Point defects in crystals that contain copper: distance to the site's neighbours, maximum gap near the Fermi level, change in volume per atom and substitution energy

Here we have 18 point defects in crystals that contain copper, and for each one the distance to the site's neighbours, maximum gap near the Fermi level, change in volume per atom and substitution energy were calculated with r2SCAN, using the unnamed code.

```
crystal,crystal structure,defect,mean distance to neighbours (Å),max. gap near the Fermi level (eV),change in volume (%),substitution energy (eV)
Al2CuAgTe4,I-4,"S-doped, cell of 32 atoms",2.396,1.5,-2.289,-0.7
HfCu2Se3,C2/m,"P-doped, cell of 24 atoms",2.532,0.4,-1.666,1.0
LaInCu2O4,C2/m,"Sn-doped, cell of 32 atoms",2.123,1.3,-1.367,1.2
Ti2FeCuO6,R3,"Ga-doped, cell of 40 atoms",2.007,0.3,-0.520,4.3
Ga3InCu4O8,P2/m,"Si-doped, cell of 32 atoms",1.847,0.8,-0.339,0.3
CuAg2PSe4,I-4,"Si-doped, cell of 40 atoms",2.290,0.7,-0.011,-1.0
GaCuSiSe4,I-4,"Zn-doped, cell of 35 atoms",2.448,2.0,0.081,0.6
CdCu2SiTe4,I-42m,"Bi-doped, cell of 32 atoms",2.695,0.4,0.453,1.4
SrCu2S2,I4/mmm,"P-doped, cell of 25 atoms",2.299,1.2,0.644,1.5
CdCu2SiS4,Pmn2_1,"Se-doped, cell of 32 atoms",2.445,1.4,1.067,0.4
Cu2AgPS4,Pmn2_1,"Se-doped, cell of 32 atoms",2.419,1.4,1.132,0.4
Cu2ZnSnS4,I-42m,"Ag-doped, cell of 40 atoms",2.505,0.3,1.475,0.5
CuAgHgSnS4,I-4,"Bi-doped, cell of 32 atoms",2.638,0.3,1.512,1.3
GaCuSe2,I-42d,"Zn-doped, cell of 40 atoms",2.466,0.5,1.638,0.6
InCuTe2,I-42d,"Zn-doped, cell of 32 atoms",2.668,0.3,1.671,0.3
CuCSN,R3m,"Se-doped, cell of 32 atoms",1.813,2.3,1.812,0.6
Cu3PSe4,Pmn2_1,"Mn-doped, cell of 32 atoms",2.484,0.2,1.912,-0.3
InCuO2,R-3m,"S-doped, cell of 28 atoms",2.015,0.7,3.707,2.4
```

As far as this table goes, the maximum gap near the Fermi level and the change in volume per atom have no clear connection. Of all the crystals here, the change in volume per atom is largest for S-doped InCuO2 (3.707 %) and smallest for S-doped Al2CuAgTe4 (−2.289 %).

Here the defects carry no charge, and their energies assume atoms are exchanged with the pure elements.